**Table of formation energy, volume per atom, maximum atomic spin moment and band gap on the k-point mesh for crystals that contain caesium**

I ran PBE+U calculations in VASP for 12 crystals that contain caesium, and the table gives their formation energy, volume per atom, maximum atomic spin moment and band gap on the k-point mesh. Gaps under 0.1 eV are given as zero.

```
crystal,structure,formation energy (eV/atom),volume per atom (Å³),max. spin moment of an atom (μB),gap on the k-point mesh (eV)
Cs2Rb4Mn2O5,C2/m,-1.46,25.86,4.4,0.6
CsGdHgSe3,Cmcm,-1.47,33.39,6.9,1.3
Cs3V3C2O12,P-62m,-2.10,14.24,0.9,0.0
CsCoPtF5,Imma,-2.19,17.44,2.8,0.9
CsVMoO6,Imma,-2.23,14.77,0.0,1.6
Cs2CoAuF6,R-3m,-2.24,17.87,3.1,0.6
Cs2GdAgCl6,Fm-3m,-2.24,32.43,6.8,3.6
CsCo2F5,Imma,-2.46,17.09,2.8,1.3
CsHfCoO4,Imm2,-2.50,21.48,3.0,1.6
Cs2LiCo3F12,C2/m,-2.60,15.57,3.3,2.0
CsIn2FeF10,Pmma,-2.84,15.67,4.4,3.7
Cs2RbMn2F7,I4/mmm,-3.01,18.66,4.7,4.2
```

In this set, CsGdHgSe3 has the largest maximum atomic spin moment and CsVMoO6 the smallest maximum atomic spin moment, with values of 6.9 μB and 0.0 μB. The maximum atomic spin moment and the volume per atom tend to move together in this set: crystals with a larger maximum atomic spin moment usually have a larger volume per atom. CsIn2FeF10 does not follow this: its maximum atomic spin moment is larger than that of CsHfCoO4 (4.4 μB against 3.0 μB), yet its volume per atom is smaller (15.67 Å³ against 21.48 Å³). For the crystals that contain oxygen, 4 in all, the mean maximum atomic spin moment comes to 2.1 μB, against 4.3 μB for the remaining ones.